**Values of formation energy and maximum atomic spin moment for crystals that contain iron**

The table lists the formation energy and maximum atomic spin moment of 13 crystals that contain iron, calculated with PBEsol in GPAW. The mean atomic mass is not a result of the calculations but follows from the formula.

| crystal | structure | formation energy (eV/atom) | mean atomic mass (u) | max. spin moment of an atom (μB) |
|---|---|---|---|---|
| CrFeAuPt | Pmm2 | -0.011 | 125 | 2.75 |
| Fe2CoPt | Pmm2 | -0.070 | 91 | 2.68 |
| Fe2CoPt | Pmmm | -0.056 | 91 | 2.64 |
| InFe3Rh4 | Pmmm | -0.063 | 87 | 3.12 |
| Fe3Ge2Pb | P6/mmm | -0.019 | 87 | 1.23 |
| FeCu5Se6 | P3m1 | -0.077 | 71 | 1.55 |
| BaSrFe4P3Br3 | Amm2 | -0.640 | 65 | 2.29 |
| FeCo3Cu3Mo | P-4m2 | 0.164 | 65 | 2.75 |
| FeCoNi2 | Pmma | -0.057 | 58 | 2.67 |
| Fe6Co5Ni | Pmmm | -0.007 | 57 | 2.72 |
| FeRuSb2O6 | R3 | -1.071 | 50 | 3.54 |
| Y2Fe3CoB4 | C222 | -0.520 | 45 | 0.42 |
| Fe3CoB4 | C222_1 | -0.420 | 34 | 1.43 |

In the table, the largest maximum atomic spin moment belongs to FeRuSb2O6 (3.54 μB) and the smallest maximum atomic spin moment to Y2Fe3CoB4 (0.42 μB). No evident pattern links the formation energy to the maximum atomic spin moment among these crystals.